### Crystals of space group Pnma: longitudinal speed of sound, minimum direct gap, density and volume per atom

The longitudinal speed of sound, minimum direct gap, density and volume per atom of 6 crystals of space group Pnma are given in the table. All of them were obtained from calculations with PBE in the unnamed code.

| crystal | longitudinal speed of sound (km/s) | minimum direct gap (eV) | density (g/cm³) | volume per atom (Å³) |
|---|---|---|---|---|
| YCoO3 | 7.2 | 0.3 | 6.2 | 10.5 |
| CrHO2 | 7.7 | 1.5 | 4.3 | 8.3 |
| GaHO2 | 6.6 | 3.3 | 5.0 | 8.5 |
| SrMgO2 | 5.5 | 3.5 | 4.2 | 14.2 |
| ScHO2 | 7.4 | 4.7 | 3.2 | 10.1 |
| AlHO2 | 9.4 | 5.5 | 3.3 | 7.6 |

Of the crystals in the table, AlHO2 has the highest longitudinal speed of sound (9.4 km/s) and SrMgO2 the lowest longitudinal speed of sound (5.5 km/s). As a rough guide, the crystals whose longitudinal speed of sound is higher are mostly the ones whose volume per atom is smaller. Compare YCoO3 with GaHO2: the longitudinal speed of sound is 7.2 km/s for YCoO3 and 6.6 km/s for GaHO2, so YCoO3 has the higher longitudinal speed of sound. Even so, its volume per atom of 10.5 Å³ is larger than the 8.5 Å³ of GaHO2.